### Computed volume per atom and degree of spin polarisation near the Fermi level for a set of crystals that contain manganese

Here we compare 18 crystals that contain manganese in terms of their volume per atom and degree of spin polarisation near the Fermi level. The values were computed with PBEsol, using VASP.

| crystal | structure | volume per atom (Å³) | degree of spin polarisation (%) |
|---|---|---|---|
| MnNi2Pd | R3m | 11.8 | 4.2 |
| Mn3ZnGe2 | P6/mmm | 14.4 | 7.4 |
| MnCr2B2 | P4/mbm | 8.5 | 10.0 |
| MnInO3 | R3m | 11.5 | 11.9 |
| EuScMn4P4 | P2/m | 15.4 | 19.5 |
| MnFeNi3Pt3 | P-4m2 | 12.7 | 19.5 |
| MnFe2CuGe2 | P3m1 | 12.0 | 20.8 |
| MnGaNi | P6_3/mmc | 12.1 | 30.6 |
| BaSrMn2O5 | Pmmm | 12.8 | 35.5 |
| MnCo2Ni5 | Cmmm | 10.6 | 39.0 |
| CaMnFeAs2 | I-4m2 | 16.7 | 41.7 |
| MnFe | Cmme | 10.7 | 44.3 |
| V2Mn2SiGe | P4mm | 12.7 | 45.0 |
| CaMnZn | P4/nmm | 20.4 | 46.8 |
| Ta2MnFe | P4/mmm | 13.8 | 57.7 |
| GdMnInO4 | I4mm | 12.4 | 60.2 |
| Mn3Ni2PtSb3 | P3m1 | 17.4 | 91.8 |
| Mn3GaCo4 | P4/mmm | 11.1 | 92.9 |

The degree of spin polarisation near the Fermi level is highest for Mn3GaCo4 (92.9 %) and lowest for MnNi2Pd (4.2 %). Knowing the volume per atom of a crystal here tells us little about its degree of spin polarisation near the Fermi level, since the two do not appear to be related in any clear way.